**Volume per atom and elastic constant C12 of crystals of space group R-3m**

Below are 15 crystals of space group R-3m. Their volume per atom and elastic constant C12 were calculated with SevenNet-l3i5. The program was SevenNet. Unlike the other values, the mean atomic mass is fixed by the formula.

| crystal | volume per atom (Å³) | C12 (GPa) | mean atomic mass (u) |
|---|---|---|---|
| TiCrC2 | 9.2 | 171.71 | 31.0 |
| ZrCr3N4 | 9.7 | 297.26 | 37.9 |
| CoRuSi4 | 13.9 | 137.16 | 45.4 |
| GeSnN2 | 12.9 | 155.82 | 54.8 |
| Hf2Ga2InN5 | 12.6 | 163.28 | 68.1 |
| Al2Cu3Ag3 | 15.0 | 99.20 | 71.0 |
| InP | 27.1 | 35.11 | 72.9 |
| Zr2TiZn | 19.8 | 90.32 | 73.9 |
| BaPt4O8 | 16.5 | 65.60 | 80.4 |
| SrHfP2 | 22.9 | 48.68 | 82.0 |
| Ta2Al3Co | 14.7 | 117.65 | 83.6 |
| CoNiW2Si2 | 14.6 | 167.58 | 90.2 |
| Au2C3I | 15.5 | 90.19 | 92.8 |
| LiDy4Cd2Fe | 24.7 | 43.80 | 117.2 |
| SrAg4Bi2 | 25.2 | 44.62 | 133.9 |

The highest elastic constant C12 in the table belongs to ZrCr3N4, at 297.26 GPa. The lowest belongs to InP, at 35.11 GPa. Crystals with a larger volume per atom mostly have a lower elastic constant C12.

An exception is CoNiW2Si2. Its volume per atom of 14.6 Å³ is larger than the 12.9 Å³ of GeSnN2. Its elastic constant C12 of 167.58 GPa is higher than the 155.82 GPa of GeSnN2. Group the crystals by whether they contain nitrogen. There are 3 that do, with a mean elastic constant C12 of 205.45 GPa. The others have a mean elastic constant C12 of 92.64 GPa.